The table below lists elastic constant C33, transverse speed of sound and Poisson's ratio for 15 crystals of three elements, all calculated with PET-OMat-S in UPET.

```
crystal    structure  C33 (GPa)  transverse speed of sound (km/s)  Poisson's ratio
HfNbN2         P-3m1      525.0                              3.72           0.2745
TaPt2Mo5       P-4m2      390.9                              2.35           0.3578
Co3PdSi4          R3      331.2                              3.43           0.3182
Sc2GaN3       I4/mmm      322.7                              5.08           0.2199
MnCo2Ni2        R-3m      307.9                              3.32           0.2022
Fe3PdPt3          R3      280.1                              2.04           0.3510
Zn2NiO3        P-3m1      278.2                              3.17           0.3299
HfNiO3           R-3      227.2                              3.02           0.2994
Mn9Ni2Pt      P4/mmm      220.9                              3.19           0.2323
Fe2Co3Au3       P4mm      175.2                              1.93           0.3547
AuPtSn2        P-3m1      158.8                              1.34           0.3910
ZrCuSn2       P4/nmm      122.8                              2.30           0.3002
VCr3Te6          R-3       72.5                              2.23           0.2113
InBiTe2         R-3m       32.8                              1.43           0.2630
LiYTe2           R3m       21.1                              1.03           0.3982
```

The highest elastic constant C33 in the table belongs to HfNbN2, at 525.0 GPa, and the lowest to LiYTe2, at 21.1 GPa. Sorting by elastic constant C33 mostly sorts by transverse speed of sound as well: crystals with a higher elastic constant C33 generally show a higher transverse speed of sound. TaPt2Mo5 goes against this: its elastic constant C33 is higher than that of MnCo2Ni2 (390.9 GPa against 307.9 GPa), yet its transverse speed of sound is lower (2.35 km/s against 3.32 km/s). Averaged over the 3 crystals that contain tellurium, the elastic constant C33 is 42.1 GPa. The others average 278.4 GPa.